Crystals that contain germanium: volume per atom, density and minimum direct gap

This table covers 13 crystals that contain germanium. Listed are volume per atom, density and minimum direct gap, calculated at the HSE06 level with VASP.

```
crystal        structure  volume per atom (Å³)  density (g/cm³)  minimum direct gap (eV)
GeSe2             P3_121                  27.5             4.64                      2.2
GeO2              P3_121                  14.1             4.12                      5.6
Ge2Bi2Te5             Cm                  33.0             6.72                      0.6
GeSiC2              P3m1                  11.0             4.69                      4.3
Ag2GeS3           Cmc2_1                  22.6             4.71                      1.9
MgGeN2             I-42d                  11.7             4.45                      4.1
TaIrGe      half-Heusler                  17.7            13.92                      2.5
Ba2ZrGeO6          Fm-3m                  13.1             6.77                      5.7
Cd4SiGeO8           P2/m                  11.2             7.18                      2.4
SiGe         zinc blende                  21.3             3.92                      2.6
In4GeSb2Te         I-42m                  34.0             5.51                      0.3
GeS2               I-42d                  24.6             3.08                      3.9
GeS2              P3_121                  23.4             3.23                      3.2
```

Crystals with a larger volume per atom mostly have a smaller minimum direct gap. Compare GeS2 (I-42d) and Cd4SiGeO8: GeS2 (I-42d) has the larger volume per atom (24.6 Å³, 11.2 Å³), yet its minimum direct gap of 3.9 eV is larger than that of Cd4SiGeO8, 2.4 eV. The same deviation appears for GeO2 and MgGeN2. With 14.1 Å³ against 11.7 Å³, the volume per atom of GeO2 is larger. Its minimum direct gap, 5.6 eV, is nevertheless larger than that of MgGeN2, 4.1 eV. Values of minimum direct gap range from 0.3 eV for In4GeSb2Te to 5.7 eV for Ba2ZrGeO6.